### Summary of volume per atom and density for crystals that contain oxygen

The table below lists the volume per atom and density of 14 crystals that contain oxygen, as calculated with PET-OMat-S in UPET 0.3.1. The mean atomic mass is not a calculated result. It follows directly from the chemical formula.

```
crystal              mean atomic mass (u)  volume per atom (Å³)  density (g/cm³)
GeO2 (P1)                              35                20.120            2.878
Ca2MnHgO4 (P4/mmm)                     50                17.425            4.761
Na2O (antifluorite)                    21                14.551            2.358
GeO2 (P3_221)                          35                14.391            4.024
Ba2ZrFeO6 (Fm-3m)                      52                14.104            6.095
Ba2VSnO6 (P4/mmm)                      54                13.782            6.510
NbFeSn2O6 (P4/mmm)                     48                13.099            6.112
BaSrTi2O6 (I4mm)                       42                12.931            5.351
ZrTi2GeO8 (P2)                         32                12.261            4.374
CdCO3 (R-3c)                           34                12.069            4.745
GdAl2GaO6 (Cm)                         38                11.979            5.225
MnNiPd2O4 (C2/m)                       49                11.548            7.018
TiVO3 (R3c)                            29                10.932            4.460
HfTiO4 (I4_1/a)                        48                10.802            7.439
```

At 7.439 g/cm³, the density of HfTiO4 is the highest in this set. That of Na2O, at 2.358 g/cm³, is the lowest. As a rule, though not without exceptions, the crystals with the higher density are also those with the higher mean atomic mass. One exception is HfTiO4, compared with Ba2ZrFeO6. Although the density of HfTiO4 is higher (7.439 g/cm³ against 6.095 g/cm³), its mean atomic mass (48 u) is lower than that of Ba2ZrFeO6 (52 u). Although the atoms of Ba2ZrFeO6 are heavier, its density is lower than that of HfTiO4. This follows from the larger volume per atom: 14.104 Å³ for Ba2ZrFeO6 and 10.802 Å³ for HfTiO4. Ca2MnHgO4 and CdCO3 have almost equal densities, 4.761 g/cm³ and 4.745 g/cm³. Their mean atomic masses, however, are clearly different: 50 u and 34 u.